## Computed values for crystals of two elements: minimum optical phonon frequency, minimum direct gap and volume per atom

For 10 crystals of two elements, the minimum optical phonon frequency, minimum direct gap and volume per atom were calculated with LDA, using GPAW, and are collected in the table below.

<table>
<tr><th>crystal</th><th>structure</th><th>min. optical phonon at Γ (cm⁻¹)</th><th>minimum direct gap (eV)</th><th>volume per atom (Å³)</th></tr>
<tr><td>HfO2</td><td>P4_2/nmc</td><td>108.0</td><td>4.610</td><td>10.6</td></tr>
<tr><td>GeO2</td><td>P3_121</td><td>121.7</td><td>3.341</td><td>12.9</td></tr>
<tr><td>Na2S</td><td>antifluorite</td><td>197.6</td><td>2.485</td><td>21.7</td></tr>
<tr><td>AlP</td><td>wurtzite</td><td>99.8</td><td>2.334</td><td>20.1</td></tr>
<tr><td>AlAs</td><td>wurtzite</td><td>68.0</td><td>1.734</td><td>22.4</td></tr>
<tr><td>CuI</td><td>P4/nmm</td><td>14.7</td><td>1.447</td><td>24.2</td></tr>
<tr><td>CuI</td><td>wurtzite</td><td>37.4</td><td>1.240</td><td>25.6</td></tr>
<tr><td>NiO2</td><td>CdI2 type</td><td>514.0</td><td>0.966</td><td>9.2</td></tr>
<tr><td>OsP4</td><td>P2_1/c</td><td>145.6</td><td>0.934</td><td>15.1</td></tr>
<tr><td>SiGe3</td><td>R3m</td><td>66.3</td><td>0.368</td><td>21.6</td></tr>
</table>

On the whole, the minimum optical phonon frequency and the volume per atom move in opposite directions: where the minimum optical phonon frequency is higher, the volume per atom is mostly smaller. Compare Na2S with HfO2: the minimum optical phonon frequency is higher for Na2S (197.6 cm⁻¹) than for HfO2 (108.0 cm⁻¹), while the volume per atom of Na2S (21.7 Å³) is larger than that of HfO2 (10.6 Å³). This is an exception to the tendency. The densities are slightly too high as a rule, since LDA usually gives volumes slightly smaller than measured.